Here are the ionisation energy, band gap and electron affinity for 8 films that contain phosphorus. All values were calculated with HSE06@PBE, using GPAW. Before these calculations, the structures had been relaxed with PBE.

| crystal | crystal structure | film | ionisation energy (eV) | band gap (eV) | electron affinity (eV) |
|---|---|---|---|---|---|
| Al5As4P(100) | Imm2 | 4.0 Å | 6.2 | 2.7 | 3.427 |
| Al2Ga3As3P2(100) | Imm2 | 4.0 Å | 6.0 | 2.6 | 3.417 |
| GaP(11-20) | – | 8 Å, P at the surface | 6.0 | 2.4 | 3.539 |
| Al4As3P(010) | Cm | 8.0 Å | 5.9 | 1.9 | 3.957 |
| AlGa2AsP2(11-20) | P3m1 | 7.9 Å | 5.8 | 1.9 | 3.861 |
| AlGa3AsP3(010) | Cm | 9.8 Å | 5.8 | 1.7 | 4.100 |
| Al2SbP(010) | Cm | 10.4 Å | 5.6 | 1.3 | 4.229 |
| Li3P(11-20) | P6_3/mmc | 8.5 Å | 4.4 | 1.6 | 2.798 |

As a rule, a larger band gap goes with a higher ionisation energy in this table, with some exceptions. Compare Li3P(11-20) and Al2SbP(010): the band gap is larger for Li3P(11-20) (1.6 eV, against 1.3 eV), but the ionisation energy is lower (4.4 eV, against 5.6 eV). Of all the crystals here, Al5As4P(100) has the highest ionisation energy (6.2 eV), while Li3P(11-20) has the lowest (4.4 eV). The 5 crystals that contain arsenic have a mean ionisation energy of 5.9 eV, the others one of 5.3 eV.